# Point defects in crystals that contain selenium: maximum shift of a host atom and maximum gap near the Fermi level

In the table below, 15 point defects in crystals that contain selenium are listed together with their maximum shift of a host atom and maximum gap near the Fermi level, which were calculated with r2SCAN using VASP.

| crystal | crystal structure | defect | max. shift of a host atom (Å) | max. gap near the Fermi level (eV) |
|---|---|---|---|---|
| BeSe | zinc blende | Se vacancy, cell of 31 atoms | 0.1 | 2.32 |
| Ga4TeSeS2 | – | Te-on-Se antisite, sheet, cell of 32 atoms | 0.1 | 1.78 |
| Zn4Te2SeS | P-42m | Te-on-S antisite, cell of 32 atoms | 0.2 | 1.56 |
| ZnHgSe2 | R3m | Zn vacancy, cell of 27 atoms | 0.3 | 0.55 |
| HfSeS | – | S-on-Se antisite, sheet, cell of 36 atoms | 0.0 | 1.14 |
| Mg2Pb2Se3S | Cm | S vacancy (next to 2 Mg and 4 Pb), cell of 31 atoms | 0.3 | 0.78 |
| BaSe3 | P-42_1m | Se vacancy (6-fold site), cell of 31 atoms | 0.8 | 1.07 |
| Sn4Se5S3 | Cm | S-on-Sn antisite (next to 1 S and 5 Se), cell of 24 atoms | 0.2 | 0.78 |
| Mg3Zn2CdSe6 | P3m1 | Se vacancy (site 2 of 6), cell of 35 atoms | 0.7 | 1.85 |
| Na2SeO4 | Fddd | Se vacancy, cell of 27 atoms | 0.4 | 2.36 |
| Zn2SeS | P-4m2 | S vacancy, cell of 31 atoms | 0.6 | 2.32 |
| Be4TeSe3 | P-43m | Se vacancy, cell of 31 atoms | 0.1 | 1.71 |
| ZnBeSe2 | R3m | Zn vacancy, cell of 27 atoms | 0.2 | 2.89 |
| GaSe | – | Se-on-Ga antisite, sheet, cell of 36 atoms | 0.2 | 1.05 |
| SrGa2Se4 | Cccm | Ar interstitial, cell of 29 atoms | 0.1 | 2.27 |

The Zn vacancy in ZnBeSe2 is found to have the largest maximum gap near the Fermi level in the table (2.89 eV), while the Zn vacancy in ZnHgSe2 has the smallest (0.55 eV). Within this table, the maximum gap near the Fermi level gives no clear indication of the maximum shift of a host atom.